Table of density of states near the Fermi level and work function for films with (101) faces

This table lists the density of states near the Fermi level and work function of 18 films with (101) faces. All values were calculated with PBE in SIESTA 5.4.2. Before these calculations, the structures had been relaxed with PBEsol.

| crystal | crystal structure | film | DOS within 0.2 eV of the Fermi level (states/eV per atom) | work function (eV) |
|---|---|---|---|---|
| Ta2Si(101) | I4/mcm | 5.8 Å | 0.82 | 3.635 |
| LaMn2Si2(101) | I4/mmm | 3.7 Å | 0.84 | 4.497 |
| LaCo2P2(101) | I4/mmm | 7.1 Å | 0.62 | 3.987 |
| RbFe2Bi2(101) | I4/mmm | 3.5 Å | 0.65 | 3.317 |
| FeNi(101) | P4/mmm | 10.1 Å | 0.83 | 4.747 |
| Tl2Au(101) | I4/mcm | 11.1 Å | 0.36 | 3.551 |
| TiSb2(101) | – | 11 Å, Sb at the surface | 0.61 | 4.046 |
| Ti5Al2Sb8(101) | – | 11 Å, Al at the surface | 0.56 | 3.819 |
| CoNiSi4(101) | P4/mmm | 9.2 Å | 0.23 | 4.942 |
| Ni2B(101) | I4/mcm | 6.4 Å | 0.66 | 4.672 |
| BaCr2As2(101) | I4/mmm | 11.5 Å | 0.66 | 3.726 |
| FeGe2(101) | I4/mcm | 9.4 Å | 0.53 | 4.242 |
| LaMn2Ge2(101) | I4/mmm | 11.3 Å | 0.73 | 4.291 |
| AgO(101) | P4_2/mmc | 11.1 Å | 0.50 | 5.379 |
| Zr2Ni(101) | I4/mcm | 4.0 Å | 1.16 | 2.874 |
| Zr2Si(101) | I4/mcm | 8.2 Å | 0.85 | 2.875 |
| BaMn2P2(101) | – | 11 Å, P at the surface | 0.66 | 3.655 |
| FePt(101) | P4/mmm | 4.4 Å | 0.94 | 4.687 |

The largest work function belongs to AgO(101) (5.379 eV). The smallest work function belongs to Zr2Ni(101) (2.874 eV). The density of states near the Fermi level and the work function do not follow each other in any clear way in this set. LaMn2Si2(101) (0.84 states/eV per atom) and Zr2Si(101) (0.85 states/eV per atom) are nearly level in the density of states near the Fermi level. In the work function they are clearly apart, at 4.497 eV and 2.875 eV.